This table collects 16 point defects in crystals that contain gallium. Their change in volume per atom and distance to the site's neighbours were calculated with VASP 6.6.1 at the PBE+D3(BJ) level.

| crystal | crystal structure | defect | change in volume (%) | mean distance to neighbours (Å) |
|---|---|---|---|---|
| Ga3InTe2Se2 | P3m1 | Sb-doped, cell of 32 atoms | −1.1 | 2.63 |
| Al2GaB3P3N3 | P-62m | Pb-doped, cell of 36 atoms | 1.0 | 2.10 |
| Ga2SeS | P3m1 | Br-doped, cell of 48 atoms | 1.1 | 2.67 |
| GaInSe2 | R3m | Br-doped, +2% biaxial strain in the (0001) plane, cell of 28 atoms | 0.4 | 2.73 |
| Ga4In2Se3S3 | Cm | 12.5% Si | −0.2 | 2.34 |
| GaIn3TeSe3 | P3m1 | As-doped, cell of 32 atoms | −1.0 | 2.49 |
| GaIn3Te4 | P3m1 | 16.7% Cd | −1.9 | 2.81 |
| GaIn3Se3S | P3m1 | Pb-doped, +3% biaxial strain in the (0001) plane, cell of 32 atoms | 0.9 | 2.86 |
| GaSe | P6_3/mmc | In-doped, cell of 32 atoms | 1.2 | 2.61 |
| GaIn3Se4 | P3m1 | Hg-doped, cell of 32 atoms | 0.4 | 2.72 |
| Ga3InS4 | P3m1 | 16.7% Ge | 1.4 | 2.41 |
| Ga4Te2SeS | P3m1 | Ge-doped, cell of 32 atoms | 0.0 | 2.62 |
| Ga3InSe4 | Cm | 8.33% Si | −0.3 | 2.43 |
| GaIn3S4 | P3m1 | Sn-doped, cell of 32 atoms | 0.8 | 2.67 |
| GaInS2 | R3m | Si-doped, cell of 28 atoms | −0.1 | 2.31 |
| GaIn3Te2Se2 | P3m1 | Bi-doped, cell of 32 atoms | −0.4 | 2.93 |

If you compare change in volume per atom with distance to the site's neighbours row by row, no consistent trend shows up. Grouping the rows helps here: the crystals that contain tellurium, 5 in all, have a mean change in volume per atom of −0.9 %, and the others have a mean of 0.6 %.